### Net spin moment per atom, density of states near the Fermi level and work function of films that contain platinum

The net spin moment per atom, density of states near the Fermi level and work function given here for 9 films that contain platinum are results of r2SCAN calculations run in VASP 6.6.1. The crystal structures had been relaxed beforehand with a different method, PBE.

| crystal | crystal structure | film | net moment per atom (μB) | DOS within 0.2 eV of the Fermi level (states/eV per atom) | work function (eV) |
|---|---|---|---|---|---|
| CoNiPt2(110) | Pmmm | 4.4 Å | 1.0 | 1.0 | 5.24 |
| Fe3Pt2Os3(111) | – | 9 Å, Os at the surface | 1.2 | 0.9 | 5.57 |
| FeNi2Pt(110) | Pmmm | 8.5 Å | 1.3 | 0.9 | 5.08 |
| Fe3Pt(111) | Cu3Au type | 4.3 Å | 2.5 | 0.9 | 4.84 |
| Ni4Pt3(100) | C2/m | 10.7 Å | 0.7 | 0.8 | 5.12 |
| Fe2Ni2Pt(001) | – | 13 Å, Pt at the surface | 1.6 | 0.7 | 4.84 |
| MnPtSb(110) | half-Heusler | 4.4 Å | 1.4 | 0.7 | 4.49 |
| Fe3Co2Pt(110) | P4/mmm | 3.9 Å | 2.2 | 0.6 | 4.83 |
| MnFeCoPt(110) | P4mm | 6.1 Å | 2.3 | 0.5 | 4.75 |

A larger work function mostly goes with a smaller net spin moment per atom in this table. Fe3Pt(111) has a larger work function than MnPtSb(110), 4.84 eV against 4.49 eV. Its net spin moment per atom is nevertheless larger, 2.5 μB against 1.4 μB. Among these crystals, the net spin moment per atom is largest for Fe3Pt(111) (2.5 μB) and smallest for Ni4Pt3(100) (0.7 μB).